Listed here are 9 crystals that contain selenium together with their minimum optical phonon frequency and formation energy, each obtained from a MACE-MPA-0 calculation in MACE 0.3.16.

\begin{tabular}{lrr}
\hline
crystal & min. optical phonon at Γ (cm⁻¹) & formation energy (eV/atom) \\
\hline
NaCrSe2 (R-3m) & 116 & -0.81 \\
MgZn5Se3S3 (Pm) & 52 & -0.84 \\
CaLi4Se2I2 (P4/mmm) & 37 & -1.35 \\
InAgSe2 (P3m1) & 28 & -0.37 \\
NbCrSe4 (Cmmm) & 25 & -0.51 \\
GaInTeSe (C2) & 25 & -0.37 \\
Zn2SnSe3 (Immm) & -83 & -0.39 \\
Cd4Hg2Se3S3 (P-3m1) & -112 & -0.31 \\
Au2SeO2 (I4/mmm) & -189 & 0.34 \\
\hline
\end{tabular}

- Crystals with a higher minimum optical phonon frequency mostly have a lower formation energy.
- NaCrSe2 goes against this trend. Its minimum optical phonon frequency is higher than that of CaLi4Se2I2, 116 cm⁻¹ against 37 cm⁻¹. Yet its formation energy is higher, −0.81 eV/atom against −1.35 eV/atom.
- Au2SeO2 shows the highest formation energy in the table (0.34 eV/atom), while the lowest belongs to CaLi4Se2I2 (−1.35 eV/atom).

Following the usual convention, an imaginary phonon frequency is reported here with a negative sign. A structure with such a frequency is not stable in the form used for the calculation. Some of the crystals here exist only on paper, and calculations of this kind cannot show whether all of them can be made.